# Crystals that contain vanadium: calculated densities of states near the Fermi level

For 12 crystals that contain vanadium we calculated the densities of states near the Fermi level with PBE, using FLEUR. The results are collected in the table below. The structures used here were first relaxed with PBEsol. The tabulated values were then calculated on those fixed structures. The mean atomic mass in the table is not a calculated result. It follows directly from the formula.

| crystal | structure | mean atomic mass (u) | DOS within 0.2 eV of the Fermi level (states/eV per atom) |
|---|---|---|---|
| ZrVRuN3 | P-6 | 47.5 | 0.57 |
| V6CoNi | Pm-3 | 52.9 | 1.05 |
| HfVO4 | Cmmm | 48.9 | 0.52 |
| Zr2VN | P6_3/mmc | 61.8 | 0.97 |
| VSi2 | I4/mmm | 35.7 | 0.40 |
| V2Mo | cubic Laves | 65.9 | 0.62 |
| V2InC | P6_3/mmc | 57.2 | 0.63 |
| VCoB2 | I-4m2 | 32.9 | 0.49 |
| V2N | P-31m | 38.6 | 0.54 |
| V3Sn | P6_3/mmc | 67.9 | 1.31 |
| HfTiV2Si4 | Pm | 55.1 | 0.63 |
| LuVHg | I4mm | 142.2 | 0.94 |

In most rows, a higher mean atomic mass is paired with a higher density of states near the Fermi level. Treat this as a tendency, not a rule. When V2Mo and V6CoNi are compared, the tendency is reversed: V2Mo has the higher mean atomic mass, 65.9 u against 52.9 u, yet its density of states near the Fermi level is lower, 0.62 states/eV per atom against 1.05 states/eV per atom. The highest density of states near the Fermi level in the table belongs to V3Sn, and the lowest density of states near the Fermi level belongs to VSi2.